# Density and volume per atom of crystals of two elements

We ran PBE calculations in VASP 6.6.1 on 16 crystals of two elements, and what you see in the table are the resulting density and volume per atom. You get the mean atomic mass straight from the formula, so it isn't a calculated result.

| crystal | mean atomic mass (u) | density (g/cm³) | volume per atom (Å³) |
|---|---|---|---|
| CsTa (P4/mmm) | 156.93 | 8.2 | 31.6 |
| GaSb (P4_12_12) | 95.74 | 5.4 | 29.5 |
| LiSe6 (Pm-3m) | 68.68 | 2.6 | 43.6 |
| Ga4N (P4/mmm) | 58.58 | 5.7 | 16.9 |
| TlPt2 (Pmn2_1) | 198.18 | 15.4 | 21.4 |
| Al3Os (I4/mmm) | 67.79 | 7.8 | 14.5 |
| Ta4H3 (P222) | 103.83 | 15.0 | 11.5 |
| GaCo (rock salt) | 64.33 | 7.7 | 13.9 |
| Si2Se (Pm) | 45.05 | 3.0 | 24.6 |
| LiH3 (P31c) | 2.49 | 0.6 | 7.4 |
| SiTe7 (Fm-3m) | 115.16 | 7.0 | 27.4 |
| Ca3Pb2 (Pm-3m) | 106.93 | 4.2 | 42.1 |
| K3Ge (Fm-3m) | 47.48 | 2.0 | 40.3 |
| CoSn (WC type) | 88.82 | 8.8 | 16.7 |
| AlW3 (P4/mmm) | 144.63 | 15.1 | 15.9 |
| KP5 (P6/mmm) | 32.33 | 2.8 | 18.9 |

There's a tendency here. Where the density is higher, the mean atomic mass is usually higher as well. If you compare Al3Os with Ca3Pb2, it goes against the trend. Al3Os has the higher density (7.8 g/cm³ against 4.2 g/cm³), and still its mean atomic mass (67.79 u) is lower than that of Ca3Pb2 (106.93 u). So Ca3Pb2 has heavier atoms than Al3Os and is still less dense. Density is the mean atomic mass divided by the volume per atom, and the volume per atom of Ca3Pb2, 42.1 Å³, is well above the 14.5 Å³ of Al3Os. That explains it. Likewise for CoSn and SiTe7: CoSn comes with the higher density (8.8 g/cm³ versus 7.0 g/cm³), and still the mean atomic mass of CoSn is lower than that of SiTe7, 88.82 u as opposed to 115.16 u. Although the atoms of SiTe7 are heavier, it is the less dense of the two. The reason is that they take up more room: 27.4 Å³ per atom against 16.7 Å³ for CoSn, and density is mean atomic mass divided by volume per atom. The density spans from 0.6 g/cm³ for LiH3 up to 15.4 g/cm³ for TlPt2.